Crystals that contain silver, with formation energy, minimum direct gap and density

Here are 9 crystals that contain silver. The formation energy, minimum direct gap and density in each row come from r2SCAN calculations run in the unnamed plane-wave code.

| crystal | formation energy (eV/atom) | minimum direct gap (eV) | density (g/cm³) |
|---|---|---|---|
| GaAgO2 (I-42d) | -1.33 | 0.57 | 6.43 |
| LiAgB2Te4 (I-4) | -0.07 | 1.71 | 5.63 |
| MgAg2GeSe2S2 (Fmm2) | -0.59 | 0.83 | 4.61 |
| Ag3PS4 (I-42m) | -0.27 | 1.72 | 4.62 |
| LiIn2AgS4 (I-4) | -0.87 | 1.75 | 4.13 |
| Ag3AsO4 (R3c) | -0.75 | 0.57 | 6.64 |
| AgIO4 (I4_1/a) | -0.16 | 0.75 | 5.82 |
| AgCSN (R3m) | 0.20 | 3.01 | 3.03 |
| GaAgSnS4 (I-4) | -0.57 | 1.95 | 4.15 |

Crystals with a higher density mostly have a smaller minimum direct gap. Compare LiAgB2Te4 and MgAg2GeSe2S2. The density of LiAgB2Te4 is higher, 5.63 g/cm³ against 4.61 g/cm³, but its minimum direct gap is larger: 1.71 eV against 0.83 eV. Averaged over the 3 crystals that contain oxygen, the minimum direct gap is 0.63 eV. Over the remaining ones it is 1.83 eV.

Not all of these crystals are necessarily makeable, and the calculations do not show which are. Some exist only on paper.